**Calculated gap between filled and empty levels, change in volume per atom, distance to the site's neighbours and substitution energy for selenium-doped crystals**

VASP was used to calculate gap between filled and empty levels, change in volume per atom, distance to the site's neighbours and substitution energy at the r2SCAN level for 10 selenium-doped crystals, and the table reports the values obtained.

| crystal | crystal structure | defect | gap between filled and empty levels (eV) | change in volume (%) | mean distance to neighbours (Å) | substitution energy (eV) |
|---|---|---|---|---|---|---|
| Al2GaSb3 | I-4m2 | Se-doped, cell of 30 atoms | 0.00 | -0.776 | 2.607 | 0.1 |
| Ga4InN5 | I-4 | Se-doped, cell of 30 atoms | 0.00 | 5.994 | 2.381 | 2.4 |
| AlGa5As2N4 | P3m1 | Se-doped, cell of 36 atoms | 0.00 | 4.742 | 2.502 | 0.4 |
| AlGa2As2P | Imm2 | Se-doped, cell of 30 atoms | 0.00 | 0.473 | 2.551 | 0.8 |
| Na4HgP2 | R-3m | Se-doped, cell of 28 atoms | 0.00 | -0.178 | 2.558 | -0.6 |
| Zn2HgS3 | P3m1 | Se-doped, cell of 36 atoms | 0.58 | 0.718 | 2.571 | 0.2 |
| ZrSn3S8 | R-3m | Se-doped, cell of 24 atoms | 0.96 | 0.949 | 2.679 | 0.1 |
| Cs2IF | P4/mbm | Se-doped, cell of 32 atoms | 1.14 | -0.993 | 4.098 | 2.2 |
| Rb2Te | antifluorite | Se-doped, cell of 24 atoms | 2.24 | -2.063 | 3.573 | -0.1 |
| BaNa2S2 | P-3m1 | Se-doped, cell of 30 atoms | 3.50 | 0.884 | 3.053 | 0.1 |

Mean gap between filled and empty levels: 0.00 eV for the 4 crystals that contain gallium, 1.40 eV for the remaining crystals. Crystals with a larger distance to the site's neighbours mostly have a larger gap between filled and empty levels as well. Compare Se-doped Cs2IF (distance to the site's neighbours 4.098 Å, gap between filled and empty levels 1.14 eV) with Se-doped BaNa2S2 (distance to the site's neighbours 3.053 Å, gap between filled and empty levels 3.50 eV). Here the crystal with the larger distance to the site's neighbours has the smaller gap between filled and empty levels. Conditions: neutral defects. Reference for exchanged atoms: the pure elements.